### Data for crystals that contain titanium: calculated maximum atomic spin moments

Listed here are 8 crystals that contain titanium with their maximum atomic spin moments. These are calculated values, obtained with PW91 in SIESTA 5.4.2, not measurements. Before these calculations, the structures had been relaxed with another method, PBEsol. The mean atomic mass is not a result of the calculations. It follows directly from the chemical formula.

| crystal | structure | max. spin moment of an atom (μB) | mean atomic mass (u) |
|---|---|---|---|
| TiCrSb2 | P-3m1 | 2.560 | 85.85 |
| Ti2CdNiO6 | R3 | 1.531 | 36.28 |
| Ti2ZnNiO6 | R3 | 1.512 | 31.58 |
| TiVO4 | P-42_1m | 0.944 | 27.13 |
| Hf2TiVO8 | P2 | 0.919 | 48.65 |
| TiVO4 | Pc | 0.917 | 27.13 |
| TiTaO4 | I4_1md | 0.619 | 48.80 |
| Ti3WO8 | C222 | 0.391 | 37.95 |

Of the crystals listed, TiCrSb2 has the largest maximum atomic spin moment, at 2.560 μB, and Ti3WO8 has the smallest maximum atomic spin moment, at 0.391 μB. Sorting the table by the maximum atomic spin moment leaves the mean atomic mass without any clear pattern.